For 11 crystals of space group Fm-3m we ran r2SCAN calculations in VASP. The table shows the resulting minimum direct gaps. Structure relaxation was done beforehand, using PBEsol. The mean atomic mass does not come out of the calculations but follows from the chemical formula.

\begin{tabular}{lrr}
\hline
crystal & minimum direct gap (eV) & mean atomic mass (u) \\
\hline
Sr2VInO6 & 2.1 & 43.7 \\
Cs2NaInF6 & 6.5 & 51.8 \\
Sr2InPO6 & 2.2 & 41.7 \\
Rb2NiF6 & 2.4 & 38.2 \\
Ba2ZnWO6 & 3.5 & 62.0 \\
Sr2NbInO6 & 4.3 & 47.9 \\
Sr2TaInO6 & 4.9 & 56.7 \\
Cs2YAgCl6 & 4.6 & 67.5 \\
Rb2KGaF6 & 7.0 & 39.4 \\
K2InBiI6 & 0.2 & 116.3 \\
SrCaZr2O6 & 3.9 & 40.6 \\
\hline
\end{tabular}

Among these crystals, Rb2KGaF6 has the largest minimum direct gap (7.0 eV) and K2InBiI6 the smallest (0.2 eV). In this table there is no clear relation between mean atomic mass and minimum direct gap. In the series Sr2VInO6 2.1 eV, Sr2NbInO6 4.3 eV, Sr2TaInO6 4.9 eV, only one element changes, moving down a group, and the minimum direct gap increases every time. Taking only the 3 crystals that contain fluorine, the mean minimum direct gap comes to 5.3 eV. The rest of the table gives 3.2 eV.